**A survey of band gap, refractive index and static permittivity in crystals of space group Cmcm**

Here we compare 7 crystals of space group Cmcm in terms of their band gap, refractive index and static permittivity. The values were computed with PBEsol, using VASP. The mean atomic mass is included for reference. It comes from the formula, not from the calculations.

| crystal | band gap (eV) | mean atomic mass (u) | long-wavelength refractive index | static relative permittivity |
|---|---|---|---|---|
| BaSO4 | 5.71 | 38.90 | 1.6 | 7 |
| LiH2ClO | 5.50 | 12.08 | 1.7 | 9 |
| MgGeO3 | 2.77 | 28.99 | 2.0 | 20 |
| VAlO4 | 3.11 | 23.65 | 2.0 | 9 |
| BaSbClO2 | 2.89 | 65.31 | 2.0 | 11 |
| BaBiClO2 | 3.22 | 82.75 | 2.1 | 13 |
| RbAuSe | 1.67 | 120.47 | 2.2 | 9 |

There is a general tendency for the refractive index to be lower where the band gap is larger. A counterexample is provided by BaBiClO2 and MgGeO3. With a band gap of 3.22 eV, BaBiClO2 lies above MgGeO3 at 2.77 eV, but its refractive index, at 2.1, is higher than the 2.0 found for MgGeO3. Of the crystals in the table, BaSO4 has the largest band gap, at 5.71 eV, and RbAuSe the smallest, at 1.67 eV.